Crystals that contain aluminium: volume per atom and density

Listed below are 10 crystals that contain aluminium together with their volume per atom and density, as calculated in the unnamed code at the LDA level. We include the mean atomic mass for comparison, but it is derived from the formula rather than from the calculations.

\begin{tabular}{lrrr}
\hline
crystal & volume per atom (Å³) & density (g/cm³) & mean atomic mass (u) \\
\hline
Ti3Al (P-6m2) & 16.1 & 4.4 & 43 \\
AlCu3 (Fm-3m) & 11.6 & 7.8 & 54 \\
AlRu (CsCl type) & 12.9 & 8.2 & 64 \\
AlOs (CsCl type) & 13.1 & 13.7 & 109 \\
NaAl (CsCl type) & 21.8 & 1.9 & 25 \\
Al6Ru (Cmcm) & 15.2 & 4.1 & 38 \\
Ti3Al (Fm-3m) & 15.6 & 4.5 & 43 \\
Al2Ru (Fddd) & 13.4 & 6.4 & 52 \\
Ti3Al5 (Pmmm) & 15.2 & 3.8 & 35 \\
TiAl2 (Cmmm) & 15.1 & 3.7 & 34 \\
\hline
\end{tabular}

There is a tendency, rather than a strict rule, for a larger volume per atom to accompany a lower density. Compare Ti3Al (P-6m2) with TiAl2. The volume per atom is 16.1 Å³ for Ti3Al (P-6m2) and 15.1 Å³ for TiAl2, so Ti3Al (P-6m2) has the larger volume per atom, but its density is higher: 4.4 g/cm³ against 3.7 g/cm³. It may seem odd that Ti3Al (P-6m2), with the larger volume per atom, is denser than TiAl2. The explanation is simply that its atoms are heavier on average (43 u against 34 u), and density is mean atomic mass over volume per atom. The crystals AlRu and AlOs have nearly the same volume per atom (12.9 Å³ and 13.1 Å³) but clearly different densities (8.2 g/cm³ and 13.7 g/cm³). Volumes calculated with LDA are usually a little smaller than measured, so the densities are a little too high.